Results for density of states near the Fermi level, maximum shift of a host atom and defect formation energy of point defects in crystals that contain germanium

Calculated values of the density of states near the Fermi level, maximum shift of a host atom and defect formation energy are reported here for 11 point defects in crystals that contain germanium. All calculations were carried out in the unnamed code at the PBEsol level.

```
crystal     crystal structure                                                       defect  DOS within 0.4 eV of the Fermi level (states/eV per atom)  max. shift of a host atom (Å)  defect formation energy (eV)
Si2Ge7Sn                  R3m  Ge-on-Si antisite (next to 3 Ge and 1 Sn), cell of 40 atoms                                                       0.07                          0.045                          −0.1
Ge2Sn                    P3m1            Ge-on-Sn antisite (site 2 of 2), cell of 24 atoms                                                       0.09                          0.157                          −0.1
GeSn                 wurtzite                          Ge-on-Sn antisite, cell of 36 atoms                                                       0.09                          0.142                           0.2
Si2GeC                  P-4m2                           C-on-Ge antisite, cell of 32 atoms                                                       0.17                          0.355                          −0.7
Si4GeC                   P3m1                             F interstitial, cell of 25 atoms                                                       0.18                          1.014                          −2.6
Si4Ge3SnC2                 Cm                   Si vacancy (site 3 of 4), cell of 29 atoms                                                       0.21                          0.505                           2.7
Pd6Si2Ge                   P3                   Pd vacancy (4-fold site), cell of 26 atoms                                                       0.23                          0.233                           1.6
RhGe                     Pnma                          Ge-on-Rh antisite, cell of 32 atoms                                                       0.36                          0.318                           0.7
PtIrSiGe               Pmc2_1                          Ir-on-Si antisite, cell of 32 atoms                                                       0.37                          0.271                           3.9
Ti5Ge3N              P6_3/mcm                                  N vacancy, cell of 35 atoms                                                       0.62                          0.094                           2.9
Th2SiGe                Pmc2_1         Th vacancy (next to 4 Ge and 3 Si), cell of 31 atoms                                                       0.74                          0.164                           3.5
```

Where the defect formation energy is higher, the density of states near the Fermi level is mostly higher too. Against the trend, a higher defect formation energy is found for the Ge-on-Si antisite in Si2Ge7Sn than for the F interstitial in Si4GeC (−0.1 eV and −2.6 eV), whereas the density of states near the Fermi level of the Ge-on-Si antisite in Si2Ge7Sn is lower: 0.07 states/eV per atom, compared with 0.18 states/eV per atom. The highest density of states near the Fermi level in the table is found for the Th vacancy in Th2SiGe (0.74 states/eV per atom), the lowest for the Ge-on-Si antisite in Si2Ge7Sn (0.07 states/eV per atom). The mean density of states near the Fermi level is 0.11 states/eV per atom for the 4 crystals that contain tin and 0.38 states/eV per atom for all others. The energies listed are those of neutral defects, with the atoms added or removed taken from or given to the pure elements.